This table reports calculated gap between filled and empty levels and maximum atomic spin moment for 6 point defects in crystals that contain silicon. All values come from r2SCANh calculations performed in VASP. The calculations were performed on structures that had been relaxed with r2SCAN beforehand.

```
crystal	crystal structure	defect	gap between filled and empty levels (eV)	max. spin moment of an atom (μB)
Si2GeN4	R3m	C-doped, cell of 28 atoms	0.0	0.358
BaTiSi3O9	P-6c2	Ti interstitial, cell of 29 atoms	0.6	2.259
Si3Ge3N8	P3	Ge vacancy (site 1 of 2), cell of 27 atoms	1.0	0.691
Si5SnN8	Pm	B-doped, cell of 28 atoms	1.0	0.547
In2Si2O7	C2/m	Pb-doped, cell of 33 atoms	1.0	0.290
MgZnSiO4	Cm	Ga-doped, cell of 28 atoms	1.2	0.715
```

Among the crystals in the table, Ga-doped MgZnSiO4 has the largest gap between filled and empty levels, at 1.2 eV, and C-doped Si2GeN4 has the smallest gap between filled and empty levels, at 0.0 eV. Taken across the table, maximum atomic spin moment and gap between filled and empty levels vary without any evident pattern between them.